### Crystals that contain selenium: basal-plane Drude plasma energy and density of states near the Fermi level

Table lists 10 crystals that contain selenium with basal-plane Drude plasma energy and density of states near the Fermi level, calculated with PBE in VASP 6.6.1.

```json
[
  {"crystal": "TlNi2Se2 (I4/mmm)", "basal-plane Drude plasma energy (eV)": 4.25, "DOS within 0.2 eV of the Fermi level (states/eV per atom)": 1.0},
  {"crystal": "CsNi2Se2 (I4/mmm)", "basal-plane Drude plasma energy (eV)": 3.57, "DOS within 0.2 eV of the Fermi level (states/eV per atom)": 1.1},
  {"crystal": "TaInSe2 (P-6m2)", "basal-plane Drude plasma energy (eV)": 3.80, "DOS within 0.2 eV of the Fermi level (states/eV per atom)": 0.4},
  {"crystal": "CaCuSe2 (P4/mmm)", "basal-plane Drude plasma energy (eV)": 5.45, "DOS within 0.2 eV of the Fermi level (states/eV per atom)": 0.3},
  {"crystal": "KNi2Se2 (I4/mmm)", "basal-plane Drude plasma energy (eV)": 3.52, "DOS within 0.2 eV of the Fermi level (states/eV per atom)": 1.2},
  {"crystal": "Ni3Se2 (R32)", "basal-plane Drude plasma energy (eV)": 3.08, "DOS within 0.2 eV of the Fermi level (states/eV per atom)": 0.4},
  {"crystal": "CoPtSe2 (R-3m)", "basal-plane Drude plasma energy (eV)": 3.77, "DOS within 0.2 eV of the Fermi level (states/eV per atom)": 0.8},
  {"crystal": "AlNi2Se2 (I4/mmm)", "basal-plane Drude plasma energy (eV)": 4.28, "DOS within 0.2 eV of the Fermi level (states/eV per atom)": 1.0},
  {"crystal": "FeSe (NiAs type)", "basal-plane Drude plasma energy (eV)": 4.84, "DOS within 0.2 eV of the Fermi level (states/eV per atom)": 1.1},
  {"crystal": "IrSe2 (rutile)", "basal-plane Drude plasma energy (eV)": 4.33, "DOS within 0.2 eV of the Fermi level (states/eV per atom)": 1.1}
]
```

Of all entries, CaCuSe2 has the highest basal-plane Drude plasma energy and Ni3Se2 the lowest (5.45 eV and 3.08 eV). The table gives no clear link between basal-plane Drude plasma energy and density of states near the Fermi level. The 5 crystals that contain nickel average 3.74 eV in basal-plane Drude plasma energy. The others average 4.44 eV. TaInSe2 and CoPtSe2 match closely in basal-plane Drude plasma energy (3.80 eV vs 3.77 eV) while differing in density of states near the Fermi level (0.4 states/eV per atom vs 0.8 states/eV per atom).